Calculated values of minimum direct gap and volume per atom follow for 9 crystals of four elements. Method: PBEsol. Program: Quantum ESPRESSO.

| crystal | structure | minimum direct gap (eV) | volume per atom (Å³) |
|---|---|---|---|
| AlGa3AsP3 | P3m1 | 1.013 | 20.8 |
| Be3Cd3SeS5 | P3m1 | 1.583 | 19.7 |
| LiLaV2O7 | I-4m2 | 0.512 | 11.6 |
| Al2Ga2PN3 | Pm | 0.267 | 12.9 |
| NaAsTeSe | R3m | 1.208 | 25.2 |
| ScAlIn2N4 | I-4m2 | 1.258 | 11.2 |
| In2GeSnO7 | Cm | 1.797 | 13.7 |
| Cs2Pb2Br5Cl | Fmm2 | 1.692 | 38.2 |
| Ca2MgWO6 | Fm-3m | 2.902 | 11.7 |

There is no clear trend between the volume per atom and the minimum direct gap here.